**Calculated effective electron mass, minimum direct gap and effective hole mass for crystals that contain gallium**

I calculated the effective electron mass, minimum direct gap and effective hole mass of 14 crystals that contain gallium with PBE in VASP, and the results are in the table below.

| crystal | structure | electron mass (mₑ) | minimum direct gap (eV) | hole mass (mₑ) |
|---|---|---|---|---|
| Ga4In4As3P5 | P1 | 0.03 | 0.3 | 0.07 |
| Al3GaP2N2 | Pm | 0.23 | 0.8 | 0.44 |
| AlGa7As7P | Cm | 0.04 | 0.4 | 0.09 |
| Al2Ga3InAs6 | C2 | 0.04 | 0.5 | 0.09 |
| Al2Ga2InP5 | Imm2 | 0.36 | 1.4 | 0.41 |
| GaAl3As4 | Pm | 0.10 | 1.0 | 0.21 |
| Ga5As3P2 | I-4m2 | 0.04 | 0.7 | 0.11 |
| GaTlTeS | Pm | 0.22 | 0.4 | 0.91 |
| Al2Ga5InAs8 | Cm | 0.03 | 0.2 | 0.08 |
| GaHgO2 | Cmmm | 0.33 | 1.4 | 0.53 |
| Al2GaSb2As | Imm2 | 0.05 | 0.4 | 0.10 |
| AlGa3InP5 | R3m | 0.12 | 1.1 | 0.27 |
| GaInP2 | Pmc2_1 | 0.07 | 0.8 | 0.18 |
| SrLuGaO4 | I4mm | 0.33 | 3.8 | 1.50 |

SrLuGaO4 has the largest minimum direct gap in the table, 3.8 eV, and Al2Ga5InAs8 the smallest, 0.2 eV. Looking down the columns, the crystals with the larger effective electron mass usually also have the larger minimum direct gap. Compare GaTlTeS and Ga5As3P2: the effective electron mass is larger for GaTlTeS (0.22 mₑ, against 0.04 mₑ), but the minimum direct gap is smaller (0.4 eV, against 0.7 eV). A further case is Al3GaP2N2 compared with AlGa3InP5. Their effective electron mass values are 0.23 mₑ and 0.12 mₑ, so the larger effective electron mass belongs to Al3GaP2N2, while their minimum direct gap values are 0.8 eV and 1.1 eV, which means the minimum direct gap of Al3GaP2N2 is smaller. For the 7 crystals that contain arsenic, the average minimum direct gap is 0.5 eV. For all the others it is 1.4 eV.